### Table of minimum direct gap, electron affinity, ionisation energy and surface energy for films with (100) faces that contain oxygen

All values in the table come from PBE calculations in CP2K, and they cover the minimum direct gap, electron affinity, ionisation energy and surface energy of 11 films with (100) faces that contain oxygen.

```
crystal         crystal structure    film  minimum direct gap (eV)  electron affinity (eV)  ionisation energy (eV)  surface energy (J/m²)
HfTiO4(100)                 I-4m2   5.8 Å                     2.81                    4.23                    6.79                   0.73
NbSi2BiO8(100)              I-4m2   3.4 Å                     1.29                    5.51                    6.79                   0.63
HfSiO4(100)                 I-4m2   5.6 Å                     3.59                    2.74                    6.08                   0.72
Sr2ZrHfO6(100)               I4/m   5.8 Å                     3.83                    1.61                    5.31                   1.01
HfO2(100)                P4_2/nmc  12.4 Å                     3.76                    1.85                    5.58                   1.47
SnO2(100)                  rutile  14.5 Å                     0.82                    7.27                    8.09                   1.09
LaZnSbO(100)               P4/nmm   8.5 Å                     0.59                    2.32                    2.91                   0.63
NbGaO4(100)                  Cmmm  13.1 Å                     1.41                    6.25                    7.36                   1.31
NbAlO4(100)                  C2/m  11.7 Å                     3.33                    4.45                    7.71                   1.37
KLaTi2O6(100)               I-42m   5.5 Å                     3.02                    1.93                    4.89                   0.65
AlGaTeO6(100)             P-42_1m   9.1 Å                     0.98                    7.03                    8.01                   1.08
```

The largest electron affinity belongs to SnO2(100) (7.27 eV), while Sr2ZrHfO6(100) has the smallest (1.61 eV). Where the electron affinity is larger, the ionisation energy tends to be higher too. Compare LaZnSbO(100) with Sr2ZrHfO6(100). The electron affinity of LaZnSbO(100) is larger (2.32 eV against 1.61 eV), and still its ionisation energy of 2.91 eV is lower than that of Sr2ZrHfO6(100), which is 5.31 eV.